## Crystals that contain carbon and their calculated density of states near the Fermi level and Fermi velocity

The table below lists the density of states near the Fermi level and Fermi velocity of 17 crystals that contain carbon, as calculated with TPSS in VASP. These calculations start from structures relaxed in a preceding step with PBEsol. The mean atomic mass listed here is derived from the formula, not computed by the workflow.

```json
[
  {"crystal": "NiSiC", "structure": "half-Heusler", "DOS within 0.2 eV of the Fermi level (states/eV per atom)": 0.29, "mean Fermi velocity (×10⁵ m/s)": 4.96, "mean atomic mass (u)": 32.9},
  {"crystal": "CoSiC", "structure": "half-Heusler", "DOS within 0.2 eV of the Fermi level (states/eV per atom)": 0.43, "mean Fermi velocity (×10⁵ m/s)": 5.21, "mean atomic mass (u)": 33.0},
  {"crystal": "CuSiC", "structure": "half-Heusler", "DOS within 0.2 eV of the Fermi level (states/eV per atom)": 0.50, "mean Fermi velocity (×10⁵ m/s)": 6.42, "mean atomic mass (u)": 34.5},
  {"crystal": "NbSiC2", "structure": "R3m", "DOS within 0.2 eV of the Fermi level (states/eV per atom)": 0.45, "mean Fermi velocity (×10⁵ m/s)": 3.42, "mean atomic mass (u)": 36.3},
  {"crystal": "MoSiC2", "structure": "P-4m2", "DOS within 0.2 eV of the Fermi level (states/eV per atom)": 0.67, "mean Fermi velocity (×10⁵ m/s)": 3.91, "mean atomic mass (u)": 37.0},
  {"crystal": "TiNbCN", "structure": "P3m1", "DOS within 0.2 eV of the Fermi level (states/eV per atom)": 0.74, "mean Fermi velocity (×10⁵ m/s)": 2.48, "mean atomic mass (u)": 41.7},
  {"crystal": "SnGeSiC", "structure": "Pmm2", "DOS within 0.2 eV of the Fermi level (states/eV per atom)": 0.28, "mean Fermi velocity (×10⁵ m/s)": 8.34, "mean atomic mass (u)": 57.9},
  {"crystal": "TiTaCN", "structure": "P3m1", "DOS within 0.2 eV of the Fermi level (states/eV per atom)": 0.75, "mean Fermi velocity (×10⁵ m/s)": 2.60, "mean atomic mass (u)": 63.7},
  {"crystal": "TaVC2", "structure": "R-3m", "DOS within 0.2 eV of the Fermi level (states/eV per atom)": 0.40, "mean Fermi velocity (×10⁵ m/s)": 5.00, "mean atomic mass (u)": 64.0},
  {"crystal": "SiSn2C", "structure": "Pmm2", "DOS within 0.2 eV of the Fermi level (states/eV per atom)": 0.31, "mean Fermi velocity (×10⁵ m/s)": 7.55, "mean atomic mass (u)": 69.4},
  {"crystal": "TaNbC2", "structure": "R3m", "DOS within 0.2 eV of the Fermi level (states/eV per atom)": 0.41, "mean Fermi velocity (×10⁵ m/s)": 5.53, "mean atomic mass (u)": 74.5},
  {"crystal": "TaNbC2", "structure": "R-3m", "DOS within 0.2 eV of the Fermi level (states/eV per atom)": 0.34, "mean Fermi velocity (×10⁵ m/s)": 7.60, "mean atomic mass (u)": 74.5},
  {"crystal": "PtSiC", "structure": "half-Heusler", "DOS within 0.2 eV of the Fermi level (states/eV per atom)": 0.44, "mean Fermi velocity (×10⁵ m/s)": 5.66, "mean atomic mass (u)": 78.4},
  {"crystal": "HfTaC2", "structure": "R-3m", "DOS within 0.2 eV of the Fermi level (states/eV per atom)": 0.27, "mean Fermi velocity (×10⁵ m/s)": 7.61, "mean atomic mass (u)": 95.9},
  {"crystal": "Hf2CO", "structure": "R-3m", "DOS within 0.2 eV of the Fermi level (states/eV per atom)": 0.26, "mean Fermi velocity (×10⁵ m/s)": 7.32, "mean atomic mass (u)": 96.2},
  {"crystal": "HfTaCN", "structure": "R3m", "DOS within 0.2 eV of the Fermi level (states/eV per atom)": 0.29, "mean Fermi velocity (×10⁵ m/s)": 7.89, "mean atomic mass (u)": 96.4},
  {"crystal": "TaWCN", "structure": "R3m", "DOS within 0.2 eV of the Fermi level (states/eV per atom)": 0.31, "mean Fermi velocity (×10⁵ m/s)": 6.79, "mean atomic mass (u)": 97.7}
]
```

Looking at the Fermi velocity column, SnGeSiC stands at the top with 8.34 ×10⁵ m/s, whereas TiNbCN, at 2.48 ×10⁵ m/s, has the lowest Fermi velocity of the table. The two properties tend to move in opposite directions: where the density of states near the Fermi level is higher, the Fermi velocity is usually lower.

One exception is CuSiC compared with NiSiC. Although the density of states near the Fermi level of CuSiC is higher, at 0.50 states/eV per atom against 0.29 states/eV per atom, its Fermi velocity of 6.42 ×10⁵ m/s is higher than the 4.96 ×10⁵ m/s of NiSiC. Averaged over the 3 crystals that contain hafnium, the Fermi velocity is 7.61 ×10⁵ m/s. For the rest of the table the mean is 5.39 ×10⁵ m/s.